For 16 crystals that contain cadmium, the elastic constant C11, transverse speed of sound, bulk modulus and Grüneisen parameter were calculated with PET-OMAD-S, using UPET 0.3.1. The results are given in the following table.

\begin{tabular}{lrrrr}
\hline
crystal & C11 (GPa) & transverse speed of sound (km/s) & bulk modulus (GPa) & Grüneisen parameter at 300 K \\
\hline
CdNi3C (Pm-3m) & 344.03 & 2.89 & 197.49 & 1.9 \\
CdTiO3 (R-3) & 281.00 & 2.89 & 162.72 & 1.4 \\
CdPt (WC type) & 196.87 & 1.76 & 155.52 & 2.4 \\
CdSnO3 (R-3) & 247.98 & 2.41 & 138.86 & 1.4 \\
Cd3Pd2 (P-3m1) & 135.60 & 1.62 & 100.26 & 2.4 \\
CdZnS2 (P3m1) & 93.84 & 2.25 & 66.12 & 0.6 \\
CdSnSe2 (R-3m) & 90.07 & 1.85 & 59.46 & 2.2 \\
BaCd2P2 (P-3m1) & 104.26 & 2.38 & 54.50 & 1.3 \\
CdSnAs2 (I-42d) & 75.81 & 2.09 & 53.95 & 0.6 \\
Cd4Se3S (P-4m2) & 78.76 & 1.65 & 53.28 & 0.4 \\
MgCd2Te2S (I-4m2) & 67.73 & 1.60 & 43.32 & 0.3 \\
Cd4Te3Se (P-4m2) & 64.74 & 1.54 & 42.15 & 0.7 \\
MgCd2Te2Se (P3m1) & 62.92 & 1.60 & 41.11 & 0.4 \\
In2CdSe4 (I-4) & 39.42 & 1.70 & 28.42 & 0.6 \\
CdPtF6 (R-3) & 41.33 & 1.52 & 28.00 & 0.3 \\
CdSO4 (I-4) & 35.40 & 1.44 & 16.81 & -0.3 \\
\hline
\end{tabular}

A tendency was apparent for the transverse speed of sound to be higher in crystals whose bulk modulus was higher. An exception to this tendency was CdPt: its bulk modulus was higher than that of BaCd2P2 (155.52 GPa against 54.50 GPa), yet its transverse speed of sound was lower (1.76 km/s against 2.38 km/s).

The tendency was also broken by Cd3Pd2, whose bulk modulus of 100.26 GPa was higher than the 53.95 GPa of CdSnAs2, even though its transverse speed of sound was lower, at 1.62 km/s compared with 2.09 km/s for CdSnAs2. The 3 crystals that contain tellurium had a mean transverse speed of sound of 1.58 km/s, against 2.03 km/s for the others.